### Results for crystals of space group Pm that contain silicon: lattice parameter c and lattice parameter b

The table below lists the lattice parameter c and lattice parameter b of 6 crystals of space group Pm that contain silicon, which I calculated with rSCAN in VASP 6.6.1.

```
crystal         c (Å)   b (Å)
HfTi2Ni2Si3    6.7297  3.6875
HfTi3Si3Ge     6.6625  3.6846
Pt4SiGe3       6.1050  3.6678
Ni2PdPtSi2Ge2  5.9600  3.4833
Ni2PtIrSi2Ge2  5.9771  3.4454
CoNi2PtSi2Ge2  5.8665  3.4181
```

There is a general tendency for the lattice parameter c to be larger when the lattice parameter b is larger. The tendency does not hold for Ni2PdPtSi2Ge2 and Ni2PtIrSi2Ge2. The lattice parameter b of Ni2PdPtSi2Ge2 is larger (3.4833 Å, against 3.4454 Å for Ni2PtIrSi2Ge2). Its lattice parameter c is smaller (5.9600 Å, against 5.9771 Å). The lattice parameter c ranges from 5.8665 Å for CoNi2PtSi2Ge2 to 6.7297 Å for HfTi2Ni2Si3.